## Density of states near the Fermi level and volume per atom of crystals of four elements

The table lists the density of states near the Fermi level and volume per atom of 10 crystals of four elements, calculated with PBE in VASP.

| crystal | DOS within 0.2 eV of the Fermi level (states/eV per atom) | volume per atom (Å³) |
|---|---|---|
| Al2Ga3As3N2 (R3m) | 0.087 | 18.351 |
| CoNiPt2Si2 (R3m) | 0.350 | 13.947 |
| ZrWMo2N4 (P-3m1) | 0.388 | 10.640 |
| Ga2GeTe2Se2 (I-4m2) | 0.408 | 25.505 |
| ZrTiTaN3 (P3m1) | 0.422 | 10.842 |
| InAu2BiSb2 (R3m) | 0.433 | 27.279 |
| Lu4MgZnPd2 (R-3m) | 0.533 | 21.589 |
| TiAl4CoNi2 (Pmmm) | 0.694 | 13.118 |
| ZrMoCN (P3m1) | 0.734 | 11.681 |
| TiVCoSi2 (I-4m2) | 1.082 | 14.208 |

Sorting by the density of states near the Fermi level leaves the volume per atom without any clear pattern. InAu2BiSb2 has the largest volume per atom in the table, 27.279 Å³, and ZrWMo2N4 the smallest, 10.640 Å³.

Since PBE usually gives slightly larger volumes than measured, the calculated densities tend to be slightly low.